We ran PET-OMAD-S calculations in UPET 0.3.1 for 13 crystals that contain aluminium, and the table gives their density and formation energy.

```
crystal              density (g/cm³)  formation energy (eV/atom)
Al6SbAs3P2 (Cm)                3.445                       -0.41
Al4SbAs3 (Cm)                  3.874                       -0.33
Al2GaN3 (P3m1)                 4.250                       -1.18
Sc7AlN8 (Cmmm)                 4.357                       -1.97
Al3Ga3As5N (Pmm2)              4.580                       -0.28
AlIn5As2P4 (Cm)                4.772                       -0.25
Zr3Al4C6 (R-3m)                4.824                       -0.49
Ga3AlAs4 (Cm)                  4.883                       -0.33
TiNbAl4CuRu (P-4m2)            5.812                       -0.31
YAlGa2N4 (I-4m2)               6.023                       -0.72
AlGaInN3 (C2/m)                6.953                       -0.37
Ta3AlC2 (P6_3/mmc)            12.572                       -0.62
AlRe3 (Fm-3m)                 17.077                        0.00
```

In this table, the formation energy and the density are not related in any clear way. The highest formation energy in the table belongs to AlRe3, at 0.00 eV/atom. At the other end is Sc7AlN8, with -1.97 eV/atom.